## Density, mean nearest-neighbour distance and formation energy for a set of crystals that contain boron

For 17 crystals that contain boron, the density, mean nearest-neighbour distance and formation energy were calculated with LDA, using SIESTA, and are given below. Unlike the other columns, the mean atomic mass followed directly from the chemical formula.

| crystal | structure | mean atomic mass (u) | density (g/cm³) | mean nearest-neighbour distance (Å) | formation energy (eV/atom) |
|---|---|---|---|---|---|
| CoPtB2 | I-4m2 | 68.9 | 12.703 | 1.98 | -0.186 |
| BaPt2B2 | I4/mmm | 109.8 | 10.845 | 2.39 | -0.399 |
| BaIr2B2 | I4/mmm | 108.7 | 10.688 | 2.36 | -0.562 |
| AgPbB | P6_3/mmc | 108.6 | 9.822 | 2.54 | 1.159 |
| BaRh2B2 | I4/mmm | 73.0 | 7.300 | 2.35 | -0.539 |
| InB4Sb5 | R3m | 76.7 | 6.180 | 2.32 | 0.387 |
| B3SbAs2 | P3m1 | 50.7 | 5.613 | 2.09 | 0.143 |
| GaBAsN | Pmm2 | 42.4 | 5.312 | 1.82 | -0.312 |
| InBN2 | R3 | 38.4 | 5.306 | 1.63 | -0.516 |
| B3SbN2 | C2/m | 30.4 | 4.545 | 1.61 | -0.604 |
| GaBN2 | P-6m2 | 27.1 | 3.730 | 1.68 | -0.277 |
| Sc2PbB2O7 | R32 | 35.9 | 3.686 | 1.59 | -2.972 |
| Al3B2As3P2 | R3m | 38.9 | 3.619 | 2.19 | -0.185 |
| InB2P3 | Fmm2 | 38.2 | 3.582 | 1.95 | 0.237 |
| BN | zinc blende | 12.4 | 3.547 | 1.56 | -1.851 |
| BS | NiAs type | 21.4 | 3.421 | 2.19 | 0.593 |
| LiBO2 | I-42d | 12.4 | 2.972 | 1.59 | -2.828 |

In most cases, a larger mean nearest-neighbour distance went with a higher mean atomic mass. The tendency did not hold for BS and InBN2. BS had a mean nearest-neighbour distance of 2.19 Å and a mean atomic mass of 21.4 u, while InBN2 had 1.63 Å and 38.4 u, so the larger mean nearest-neighbour distance came with the lower mean atomic mass. The values for Al3B2As3P2 and CoPtB2 did not follow the tendency either. The mean nearest-neighbour distance was 2.19 Å for Al3B2As3P2 and 1.98 Å for CoPtB2, so it was larger for Al3B2As3P2, and yet the mean atomic mass of Al3B2As3P2, at 38.9 u, was lower than the 68.9 u of CoPtB2. The largest mean nearest-neighbour distance in the table, 2.54 Å, was found for AgPbB. The smallest, 1.56 Å, was found for BN.